**Calculated density of states near the Fermi level, formation energy and volume per atom of crystals that contain nitrogen**

Using GPAW 26.7.0, I obtained the density of states near the Fermi level, formation energy and volume per atom of 7 crystals that contain nitrogen at the r2SCAN level. These calculated values are listed in the table. The mean atomic mass column requires no calculation, as it is determined by the formula of each crystal.

```
crystal	DOS within 0.2 eV of the Fermi level (states/eV per atom)	mean atomic mass (u)	formation energy (eV/atom)	volume per atom (Å³)
AgSnN (P6_3mc)	0.0	80.2	0.4014	16.420
TiAlN2 (P4/nmm)	0.2	25.7	-1.6095	8.973
Zr2HfCN2 (P3m1)	0.3	66.8	-1.7000	12.225
HfTiCN (R3m)	0.3	63.1	-1.5116	11.018
Hf2Ti2CN3 (Cm)	0.4	63.3	-1.7100	10.834
VMoN2 (P3m1)	0.4	43.7	-0.8681	9.320
TiVN2 (P4/mmm)	0.6	31.7	-1.5042	9.120
```

As a rule, though not without exception, a crystal with a larger volume per atom also has a higher mean atomic mass here. An exception is HfTiCN: its volume per atom of 11.018 Å³ is larger than that of Hf2Ti2CN3 (10.834 Å³), but its mean atomic mass is lower, 63.1 u compared with 63.3 u. Calculations of this kind do not show whether all of these crystals can be made, and some of them exist only on paper.